# Table of mean nearest-neighbour distance and surface energy for films with (010) faces that contain silicon

This entry lists 12 films with (010) faces that contain silicon together with their mean nearest-neighbour distance and surface energy, which I obtained from PET-OMat-S calculations in UPET.

| crystal | crystal structure | film | mean nearest-neighbour distance (Å) | surface energy (J/m²) |
|---|---|---|---|---|
| WMoSi4(010) | Pmmn | 11.8 Å | 2.5618 | 2.2 |
| Ti2VSi3(010) | Amm2 | 7.5 Å | 2.5218 | 2.0 |
| NiPt5Si3(010) | Amm2 | 11.3 Å | 2.3923 | 1.4 |
| PdPtSi2(010) | Pmc2_1 | 6.1 Å | 2.3786 | 1.7 |
| ScNiSi(010) | Pnma | 4.0 Å | 2.3711 | 1.7 |
| Ni2Pd3PtSi3(010) | Amm2 | 15.9 Å | 2.3633 | 1.7 |
| Co3NiSi2(010) | P2_1/m | 3.7 Å | 2.3515 | 2.1 |
| HfFeSi(010) | Pnma | 3.9 Å | 2.3316 | 2.3 |
| NiPtSi2(010) | Pmc2_1 | 5.8 Å | 2.3138 | 1.8 |
| Ni2Si(010) | Pnma | 5.6 Å | 2.3066 | 2.0 |
| CoNiSi2(010) | Pmc2_1 | 11.5 Å | 2.2602 | 2.9 |
| MoSi2C3(010) | Imm2 | 9.7 Å | 1.8446 | 1.6 |

Knowing the surface energy of a crystal in this table tells me little about its mean nearest-neighbour distance. Of all entries, WMoSi4(010) comes out with the largest mean nearest-neighbour distance (2.5618 Å), while MoSi2C3(010) has the smallest (1.8446 Å).